### Table of calculated mean nearest-neighbour distance, effective electron mass and effective hole mass for sheets that contain hafnium

For 14 sheets that contain hafnium, the mean nearest-neighbour distance, effective electron mass and effective hole mass given in the table were obtained from PBE+D3(BJ) calculations performed with GPAW.

\begin{tabular}{lrrrr}
\hline
crystal & form & mean nearest-neighbour distance (Å) & electron mass (mₑ) & hole mass (mₑ) \\
\hline
HfPt2S6 & single layer & 2.424 & 1.1 & 2.44 \\
HfSn2S6 & single layer & 2.563 & 0.6 & 0.38 \\
Hf2TiS6 & single layer & 2.480 & 0.5 & 0.22 \\
HfSn2Se6 & single layer & 2.702 & 0.4 & 0.28 \\
HfS2 & single layer & 2.547 & 0.4 & 0.25 \\
ZrHf3S8 & single layer & 2.547 & 0.4 & 0.25 \\
Hf3TeS5 & single layer & 2.581 & 0.4 & 0.25 \\
HfSeS & 5 layers & 2.585 & 0.4 & 0.21 \\
Hf2SeS3 & single layer & 2.564 & 0.4 & 0.22 \\
ZrHfSe2S2 & single layer & 2.589 & 0.4 & 0.18 \\
ZrHf3Se4S4 & single layer & 2.590 & 0.4 & 0.20 \\
Hf2TiSnS8 & 2 layers & 2.494 & 0.4 & 0.40 \\
ZrHf3Se7S & single layer & 2.642 & 0.3 & 0.18 \\
ZrHf3Se8 & single layer & 2.675 & 0.3 & 0.17 \\
\hline
\end{tabular}

- The largest effective hole mass in the table is found for HfPt2S6, at 2.44 mₑ, and the smallest for ZrHf3Se8, at 0.17 mₑ.
- The effective electron mass and the effective hole mass tend to increase together, so that crystals whose effective electron mass is larger mostly show a larger effective hole mass.
- For Hf2TiS6 and Hf2TiSnS8 the tendency does not hold. With 0.5 mₑ, the effective electron mass of Hf2TiS6 is larger than the 0.4 mₑ of Hf2TiSnS8, yet its effective hole mass, 0.22 mₑ, is smaller than 0.40 mₑ.